**The transverse speed of sound, Poisson's ratio, volume per atom and elastic constant C33 of crystals of space group R3m**

Here we collect the transverse speed of sound, Poisson's ratio, volume per atom and elastic constant C33 of 12 crystals of space group R3m. Every value was calculated with PET-OMat-S, using UPET 0.3.1.

```
crystal      transverse speed of sound (km/s)  Poisson's ratio  volume per atom (Å³)  C33 (GPa)
MgZn2Cd2S5                                2.4             0.33                 23.10     106.39
Ga2In2SbAs3                               2.1             0.28                 28.33      96.49
TaSiC2                                    3.4             0.30                 12.41     400.93
TiNbWC2                                   3.7             0.27                 12.27     401.46
CdNiS2                                    1.5             0.42                 20.43     105.75
AlGaBi2                                   1.8             0.26                 33.77      73.15
HfVWC2                                    3.3             0.26                 12.12     429.18
NbSi4C5                                   5.0             0.29                 11.26     457.43
Zn3Cd2TeS4                                2.1             0.33                 24.15     109.43
Si8GeC                                    4.5             0.24                 18.63     207.61
Cu4SeC4S3N4                               2.4             0.33                 18.14     202.82
B5Sb3As2                                  4.0             0.17                 16.64     251.58
```

No crystal here goes above the elastic constant C33 of NbSi4C5, which is 457.43 GPa, or below that of AlGaBi2, which is 73.15 GPa. A larger volume per atom mostly goes with a lower elastic constant C33 in this table, although the trend is not strict. Not all crystals follow this pattern. The volume per atom is larger for Zn3Cd2TeS4 (24.15 Å³) than for CdNiS2 (20.43 Å³), whereas the elastic constant C33 of Zn3Cd2TeS4 (109.43 GPa) is higher than that of CdNiS2 (105.75 GPa). Taking the 6 crystals that contain carbon on their own, their elastic constant C33 averages 349.90 GPa. For the remaining crystals the mean is 123.80 GPa.